Listed below are the minimum direct gap, surface energy and ionisation energy of 7 films with (100) faces, as calculated with r2SCAN in the unnamed plane-wave code.

| crystal | crystal structure | film | minimum direct gap (eV) | surface energy (J/m²) | ionisation energy (eV) |
|---|---|---|---|---|---|
| CdSO4(100) | Pmn2_1 | 9.8 Å | 4.00 | 0.48 | 7.926 |
| ZrTiO4(100) | Pmn2_1 | 7.8 Å | 4.31 | 0.53 | 7.639 |
| Al2O3(100) | C2/m | 17.4 Å | 5.47 | 0.80 | 7.116 |
| SrTiO3(100) | I4/mcm | 11.0 Å | 2.94 | 1.18 | 6.512 |
| Sr2ZrTiO6(100) | I4/m | 11.4 Å | 3.44 | 1.19 | 6.348 |
| TiO2(100) | Pbcn | 4.5 Å | 3.57 | 1.36 | 8.224 |
| SnO2(100) | rutile | 7.2 Å | 2.37 | 1.46 | 8.281 |

At the top end of the surface energy range stands SnO2(100) with 1.46 J/m². The bottom end is CdSO4(100) with 0.48 J/m². Crystals with a higher surface energy mostly have a smaller minimum direct gap, though not every pair follows this. One exception is Al2O3(100): its surface energy is higher than that of CdSO4(100) (0.80 J/m² against 0.48 J/m²), yet its minimum direct gap is larger, at 5.47 eV against 4.00 eV. In the comparison of TiO2(100) with SrTiO3(100), the tendency breaks down as well. The surface energy is higher for TiO2(100) (1.36 J/m²) than for SrTiO3(100) (1.18 J/m²), but the minimum direct gap of TiO2(100), 3.57 eV, is larger than the 2.94 eV found for SrTiO3(100).